Change in volume per atom and distance to the site's neighbours of germanium-doped crystals

For 8 germanium-doped crystals, the change in volume per atom and distance to the site's neighbours were calculated with PBEsol, using the unnamed plane-wave code. The values are given in the table below.

| crystal | crystal structure | defect | change in volume (%) | mean distance to neighbours (Å) |
|---|---|---|---|---|
| LiIn3 | Cu3Au type | Ge-doped, cell of 32 atoms | -1.055 | 3.102 |
| TiNbAl6 | C2/m | Ge-doped, cell of 24 atoms | -0.431 | 2.816 |
| Ga4CdBi4S | Cm | Ge-doped, cell of 30 atoms | 0.786 | 2.774 |
| Al2CuAgTe4 | I-42m | Ge-doped, cell of 32 atoms | 0.728 | 2.752 |
| Cu2HgSiTe4 | I-42m | Ge-doped, cell of 40 atoms | 0.767 | 2.647 |
| AlIn3P4 | P-43m | Ge-doped, cell of 32 atoms | 0.828 | 2.439 |
| ZnS | P6_3mc | Ge-doped, cell of 48 atoms | 0.741 | 2.433 |
| Cs2SiF6 | Fm-3m | Ge-doped, cell of 36 atoms | 0.828 | 1.818 |

Crystals with a larger distance to the site's neighbours mostly have a smaller change in volume per atom. This does not hold for Ge-doped Ga4CdBi4S and Ge-doped ZnS. The distance to the site's neighbours of Ge-doped Ga4CdBi4S is larger (2.774 Å against 2.433 Å), but its change in volume per atom is larger (0.786 % against 0.741 %). For Ge-doped TiNbAl6 and Ge-doped Ga4CdBi4S, the distance to the site's neighbours is almost equal (2.816 Å and 2.774 Å), while the change in volume per atom is clearly not (-0.431 % and 0.786 %).